Computed Debye temperature, bulk modulus and longitudinal speed of sound for crystals of space group Fmm2

Below are 8 crystals of space group Fmm2 with their Debye temperature, bulk modulus and longitudinal speed of sound. The values come from calculations with PET-OMat-S, run in UPET.

| crystal | elastic Debye temperature (K) | bulk modulus (GPa) | longitudinal speed of sound (km/s) |
|---|---|---|---|
| CoNi3B2 | 570.78 | 256.83 | 6.9 |
| FeCo2NiB2 | 580.13 | 244.86 | 6.9 |
| Ti2V2Si3Ge | 468.96 | 141.56 | 6.6 |
| W3Si4Ge2 | 503.23 | 197.93 | 6.1 |
| Co7Pt | 427.66 | 165.60 | 5.1 |
| Al6Ag2As3PTe4 | 242.61 | 53.55 | 4.3 |
| MnCu2SnSe2S2 | 249.69 | 59.81 | 4.3 |
| Li2Ga2Te3Se | 200.37 | 30.32 | 3.4 |

In general, the higher the longitudinal speed of sound, the higher the Debye temperature. This does not hold for Ti2V2Si3Ge and W3Si4Ge2. Ti2V2Si3Ge has the higher longitudinal speed of sound of the two, 6.6 km/s against 6.1 km/s. Its Debye temperature of 468.96 K is lower than the 503.23 K of W3Si4Ge2. The table can be split by whether the crystals contain cobalt. The 3 that do have a mean longitudinal speed of sound of 6.3 km/s. The others have a mean of 4.9 km/s. Not all of these crystals may be possible to make. The calculations do not show this. Some are known only on paper.